Table of distance to the site's neighbours, substitution energy and change in volume per atom: iodine-doped crystals that contain tellurium

This entry records distance to the site's neighbours, substitution energy and change in volume per atom for 8 iodine-doped crystals that contain tellurium. None of the values are measured: each comes from a PBEsol calculation in the unnamed plane-wave code.

| crystal | crystal structure | defect | mean distance to neighbours (Å) | substitution energy (eV) | change in volume (%) |
|---|---|---|---|---|---|
| ZrTe | WC type | I-doped, cell of 36 atoms | 2.9140 | 1.075 | 0.1 |
| Ga2TeS2 | I4_1md | I-doped, cell of 30 atoms | 2.6617 | 0.821 | 1.8 |
| Hf5Te4 | I4/m | I-doped, cell of 27 atoms | 2.9516 | 0.767 | -0.1 |
| Pt3Te4 | R-3m | I-doped, cell of 28 atoms | 2.7556 | 0.401 | 0.5 |
| Cd3Hg3Te4Se2 | Cm | I-doped, cell of 24 atoms | 3.0884 | 0.357 | 3.8 |
| MnTe | Cmcm | I-doped, cell of 32 atoms | 2.9262 | 0.291 | 1.9 |
| SnPbTe2 | R-3m | I-doped, cell of 28 atoms | 3.3523 | 0.096 | 0.9 |
| Sb3Te2 | R-3m | I-doped, cell of 65 atoms | 3.3258 | -0.568 | 0.7 |

By and large, the substitution energy falls as the distance to the site's neighbours rises. Crystals whose distance to the site's neighbours is larger tend to have a substitution energy that is lower. I-doped ZrTe goes against this: its distance to the site's neighbours is larger than that of I-doped Ga2TeS2 (2.9140 Å against 2.6617 Å), yet its substitution energy is higher (1.075 eV against 0.821 eV). With a distance to the site's neighbours of 2.9140 Å, I-doped ZrTe is very near I-doped MnTe at 2.9262 Å. The substitution energy is another matter: 1.075 eV against 0.291 eV.